Listed below are 10 films that contain titanium together with their density of states near the Fermi level and work function, as calculated with r2SCAN in the unnamed plane-wave code. The geometries used here come from an earlier relaxation with PBE.

```
crystal           crystal structure    film  DOS within 0.2 eV of the Fermi level (states/eV per atom)  work function (eV)
TiAl2Ni(100)                 I4/mmm   4.3 Å                                                      1.038               4.272
TiV4Si3(101)                 I4/mcm   6.3 Å                                                      0.857               4.071
TiCoSi(10-10)                 P-62m  20.9 Å                                                      0.797               3.956
TiTaSi4(110)                   C2/m   3.4 Å                                                      0.725               3.916
Ti3Co2NiSi3(110)               Amm2   3.5 Å                                                      0.690               3.895
Ti2SiGe(110)                   P2/m   6.8 Å                                                      0.677               4.306
TiNbGe4(010)                   Amm2   3.7 Å                                                      0.558               4.641
TiTaAl8(110)                   P2/m   7.6 Å                                                      0.513               4.239
ZrTiSi2(100)                 Pmn2_1   5.6 Å                                                      0.457               3.888
TiV3O8(001)                    Immm   9.8 Å                                                      0.334               5.755
```

In this table, the density of states near the Fermi level and the work function show no clear relation to each other. The density of states near the Fermi level is highest for TiAl2Ni(100) (1.038 states/eV per atom) and lowest for TiV3O8(001) (0.334 states/eV per atom).